**Sheets that contain zinc and their computed layer spacing, energy above the bulk and mean nearest-neighbour distance**

We computed layer spacing, energy above the bulk and mean nearest-neighbour distance with PET-OMat-S+D3(BJ) in UPET for 11 sheets that contain zinc, and the table gives the results.

| crystal | form | layer spacing (Å) | energy above the bulk (J/m²) | mean nearest-neighbour distance (Å) |
|---|---|---|---|---|
| Zn2PBr | 3 layers | 6.80 | 0.31 | 2.3658 |
| ZnPS3 | 2 layers | 6.44 | 0.32 | 2.1358 |
| Zn3CdCl8 | 2 layers | 5.87 | 0.21 | 2.4962 |
| ZnCd2Cl6 | 2 layers | 5.87 | 0.20 | 2.5536 |
| ZnPbTe2 | 2 layers | 8.40 | 0.34 | 2.7585 |
| TiZnSb2 | 4 layers | 6.69 | 0.64 | 2.6458 |
| ZnPTe3 | 2 layers | 6.97 | 0.34 | 2.4934 |
| ZnCl2 | 2 layers | 5.85 | 0.22 | 2.4717 |
| ZnCdCl4 | 2 layers | 5.86 | 0.21 | 2.5139 |
| Zn2NCl | 2 layers | 6.47 | 0.36 | 2.0552 |
| Mg2ZnCl6 | 2 layers | 5.86 | 0.21 | 2.4877 |

For the energy above the bulk, the extremes are TiZnSb2 (0.64 J/m²) and ZnCd2Cl6 (0.20 J/m²). The energy above the bulk and the layer spacing tend to go up together: where the energy above the bulk is higher, the layer spacing is mostly larger as well. The tendency does not hold for ZnCl2 and ZnCd2Cl6. The energy above the bulk is 0.22 J/m² for ZnCl2 and 0.20 J/m² for ZnCd2Cl6, while the layer spacing is 5.85 Å and 5.87 Å respectively, so the layer spacing of ZnCl2 is smaller. A mean energy above the bulk of 0.23 J/m² holds for the 6 crystals that contain chlorine, while the rest average 0.39 J/m².